Crystals that contain chromium: elastic constant C12, Debye temperature and volume per atom

Listed are 15 crystals that contain chromium and their elastic constant C12, Debye temperature and volume per atom. The calculations used PET-OMat-S and were carried out in UPET.

```
crystal    structure  C12 (GPa)  elastic Debye temperature (K)  volume per atom (Å³)
Nb2CrN3       I4/mmm     268.16                          588.5                 10.46
HfNb2CrC4        R3m     147.90                          621.9                 11.01
Nb5Cr4W       P4/mmm     142.09                          288.1                 15.42
Cr3Si          Pm-3n     136.92                          682.9                 11.50
Zr2CrB2       P4/mbm     127.95                          583.1                 13.12
MnCr2Fe       P4/mmm     121.59                          458.4                 11.28
Cr5AlSi4      P4/mmm     120.95                          368.9                 12.46
CrMoN2         P-3m1     100.69                          755.2                  9.25
VCrP2          P-3m1      80.09                          690.4                 12.76
CrFeSb2        P-3m1      60.22                          338.0                 18.84
ZnCr2Te4      spinel      37.74                          212.0                 26.71
VCr3Te6          R-3      25.44                          251.1                 24.84
KCrSeS           R3m      25.33                          333.6                 22.26
CrReO4         P-43m      23.90                          246.1                 14.69
LiCrTe2        P-3m1      21.96                          285.5                 23.32
```

The elastic constant C12 is highest for Nb2CrN3, at 268.16 GPa, and lowest for LiCrTe2, at 21.96 GPa. In most pairs of crystals, the one with the larger volume per atom has the lower elastic constant C12. Nb5Cr4W and CrMoN2 go against this. Although Nb5Cr4W has the larger volume per atom of the two (15.42 Å³ and 9.25 Å³), its elastic constant C12 of 142.09 GPa is higher than the 100.69 GPa of CrMoN2. Likewise, ZnCr2Te4 has a larger volume per atom than CrReO4 (26.71 Å³ against 14.69 Å³), while its elastic constant C12 is higher (37.74 GPa against 23.90 GPa). Taken as a group, the 3 crystals that contain niobium have a mean elastic constant C12 of 186.05 GPa. The remaining crystals have a mean of 73.56 GPa.